# Linear thermal expansion coefficient at 300 K and shear modulus of crystals of two elements

The table below lists the linear thermal expansion coefficient at 300 K and shear modulus of 13 crystals of two elements. All values were calculated with PET-OMAD-S using UPET.

| crystal | structure | linear thermal expansion at 300 K (×10⁻⁶/K) | shear modulus (GPa) |
|---|---|---|---|
| ScNi2 | cubic Laves | 12 | 70.0 |
| KBi2 | cubic Laves | 25 | 11.9 |
| NbP2 | C2/m | 5 | 89.0 |
| CuIr3 | Cu3Au type | 9 | 117.9 |
| Bi4S3 | R-3m | 9 | 17.1 |
| MgAg3 | Cu3Au type | 20 | 36.6 |
| TaRh | P4/mmm | 10 | 81.0 |
| LaPt2 | cubic Laves | 12 | 56.1 |
| PtSi2 | fluorite | 10 | 23.6 |
| SrCa | P4/mmm | 23 | 7.5 |
| Ag3Au | Cu3Au type | 15 | 41.6 |
| CsCl | CsCl type | 52 | 10.5 |
| VPt2 | Immm | 8 | 116.3 |

If we compare the linear thermal expansion coefficient at 300 K with the shear modulus, we see a general tendency for a larger linear thermal expansion coefficient at 300 K to come with a lower shear modulus. We should not read too much into this tendency. For ScNi2 the linear thermal expansion coefficient at 300 K is 12 ×10⁻⁶/K and for Bi4S3 it is 9 ×10⁻⁶/K, so ScNi2 has the larger linear thermal expansion coefficient at 300 K. Its shear modulus, however, is higher, at 70.0 GPa against 17.1 GPa. Likewise, CuIr3 has a larger linear thermal expansion coefficient at 300 K than NbP2 (9 ×10⁻⁶/K and 5 ×10⁻⁶/K), and still its shear modulus is higher, at 117.9 GPa for CuIr3 and 89.0 GPa for NbP2. The linear thermal expansion coefficient at 300 K of CsCl, 52 ×10⁻⁶/K, is the largest in the table, while that of NbP2, 5 ×10⁻⁶/K, is the smallest.